**Results for crystals of space group P4mm: effective electron mass and density**

We calculated effective electron mass and density for 13 crystals of space group P4mm. The runs used PBE in VASP 6.6.1. Results are in the table.

```
crystal     electron mass (mₑ)  density (g/cm³)
SrHf2PbO6                 0.50              8.7
KTaBi2O6                  0.43              8.0
ZrTiPb2O6                 0.92              7.6
NaPb2BiO6                 0.30              7.3
Ba3HfTi2O9                0.68              6.7
KLa2TaO6                  0.46              6.3
Y3AlIn2N6                 0.13              6.3
BaHfSO2                   0.57              6.3
BaTi2SnO6                 0.88              5.4
CsTlBrF                   0.46              4.8
Mg2HfTiO6                 0.50              4.6
Mg2ZnCdS4                 0.31              4.0
CsSrICl2                  0.39              3.2
```

The effective electron mass does not follow the density in any clear way in this set. The effective electron mass of ZrTiPb2O6 is the largest in the set (0.92 mₑ). The effective electron mass of Y3AlIn2N6 is the smallest (0.13 mₑ). Mean effective electron mass: 0.74 mₑ for the 4 crystals that contain titanium, 0.39 mₑ for the rest. With PBE, volumes are usually a little larger than measured. This makes the densities a little too low.